The table lists the band gap, effective hole mass and effective electron mass of 7 crystals of four elements, calculated with LDA in VASP. The geometries come from a prior relaxation with PBEsol. The mean atomic mass column follows directly from each formula. Band gaps from LDA are usually smaller than measured ones.

```
crystal      structure  band gap (eV)  mean atomic mass (u)  hole mass (mₑ)  electron mass (mₑ)
Al3InAs3P           Pm          1.004                 56.44             0.2                0.28
LaAl2BiO6          R32          2.635                 49.78             1.6                0.32
Pb2SbAs3O12       P312          1.903                 52.94             0.6                0.37
Pb2Sb3AsO12       P312          1.861                 58.14             0.7                0.39
HfSi2SnO8        I-4m2          2.842                 40.11             2.2                0.43
MgZnSi2O6         I222          3.833                 24.18             2.6                0.49
La3YSc4O12       Im-3m          2.591                 43.87             0.7                0.62
```

The tendency is clear but not strict: a larger effective hole mass usually means a larger band gap. An exception: Pb2Sb3AsO12, with effective hole mass 0.7 mₑ, has a band gap of 1.861 eV, while Pb2SbAs3O12, with effective hole mass 0.6 mₑ, has 1.903 eV. So Pb2Sb3AsO12 has the larger effective hole mass, but its band gap is smaller. The largest effective hole mass in the table belongs to MgZnSi2O6 (2.6 mₑ), the smallest to Al3InAs3P (0.2 mₑ).